Results: ionisation energy, electron affinity and band gap of films with (11-20) faces

The table below lists the ionisation energy, electron affinity and band gap of 16 films with (11-20) faces, as calculated with LDA in VASP. All structures were relaxed beforehand with PBEsol, and these geometries were kept for the present calculations.

| crystal | crystal structure | film | ionisation energy (eV) | electron affinity (eV) | band gap (eV) |
|---|---|---|---|---|---|
| Rb2K3Bi5S10(11-20) | – | 10 Å, Rb at the surface | 4.39 | 3.24 | 1.16 |
| TlSbPBr(11-20) | R3m | 7.9 Å | 4.47 | 3.43 | 1.04 |
| KBiS2(11-20) | – | 10 Å, K at the surface | 4.60 | 3.47 | 1.13 |
| GeSnPbC(11-20) | P3m1 | 8.1 Å | 4.71 | 4.34 | 0.37 |
| CdSnTeSe(11-20) | R3m | 8.5 Å | 4.72 | 4.14 | 0.58 |
| ScGaN2(11-20) | P3m1 | 6.7 Å | 4.77 | 2.79 | 1.98 |
| GaSb(11-20) | wurtzite | 12.9 Å | 4.80 | 4.18 | 0.63 |
| GeSnSeS(11-20) | R3m | 8.0 Å | 4.91 | 4.20 | 0.71 |
| Ge3TeSeS(11-20) | P3m1 | 4.0 Å | 4.98 | 4.16 | 0.81 |
| AgInTe2(11-20) | P3m1 | 6.8 Å | 5.32 | 4.55 | 0.77 |
| AlGaSbAs(11-20) | P3m1 | 4.2 Å | 5.61 | 4.06 | 1.54 |
| ZnGeN2(11-20) | R3m | 9.5 Å | 5.66 | 5.30 | 0.36 |
| GaInN2(11-20) | – | 8 Å, In at the surface | 5.72 | 5.01 | 0.72 |
| LiAgCl2(11-20) | R3m | 8.0 Å | 6.77 | 4.07 | 2.70 |
| SrCdF4(11-20) | R-3m | 4.0 Å | 7.45 | 3.10 | 4.35 |
| LiBiO3(11-20) | R-3c | 10.8 Å | 7.63 | 7.46 | 0.17 |

The band gaps range from 0.17 eV for LiBiO3(11-20) to 4.35 eV for SrCdF4(11-20). When the crystals are compared in pairs, the one with the larger electron affinity usually has the smaller band gap. This does not hold for AgInTe2(11-20) compared with CdSnTeSe(11-20). With a larger electron affinity, 4.55 eV versus 4.14 eV, AgInTe2(11-20) nonetheless has a larger band gap, 0.77 eV versus 0.58 eV.